## Calculated longitudinal speed of sound, elastic constant C12 and elastic constant C13 of crystals that contain gold

We calculated the longitudinal speed of sound, elastic constant C12 and elastic constant C13 of 10 crystals that contain gold with PET-OMAD-S, using UPET 0.3.1, and collected the results in the table.

```
crystal             longitudinal speed of sound (km/s)  C12 (GPa)  C13 (GPa)
Ag4Au (R-3m)                                      3.74     100.09      87.05
InAg6Au (P4/mmm)                                  3.70      94.85      96.05
AuPd2Te6 (P-31m)                                  3.56      50.25      57.57
InAuPdSb (P3m1)                                   3.51      89.89      77.65
MgZnAu6 (P4/mmm)                                  3.29     125.40     124.51
InCuAu2Sn (P3m1)                                  3.04      93.23      63.92
InCuAu2Sb (P3m1)                                  3.02      94.39      67.69
GaAuBi2 (P4/mmm)                                  2.62      69.86      67.55
Ga3In2AuBi6 (P3m1)                                2.60      28.66      31.91
CsAu4Se3 (P4/mmm)                                 2.34      40.36      37.31
```

Among these crystals, CsAu4Se3 has the lowest longitudinal speed of sound (2.34 km/s) and Ag4Au the highest (3.74 km/s). Where the elastic constant C13 is higher, the longitudinal speed of sound is usually higher too. Not every pair follows this. For InCuAu2Sb and AuPd2Te6 the elastic constant C13 is 67.69 GPa and 57.57 GPa, and the longitudinal speed of sound is 3.02 km/s and 3.56 km/s, so InCuAu2Sb has the higher elastic constant C13 but the lower longitudinal speed of sound.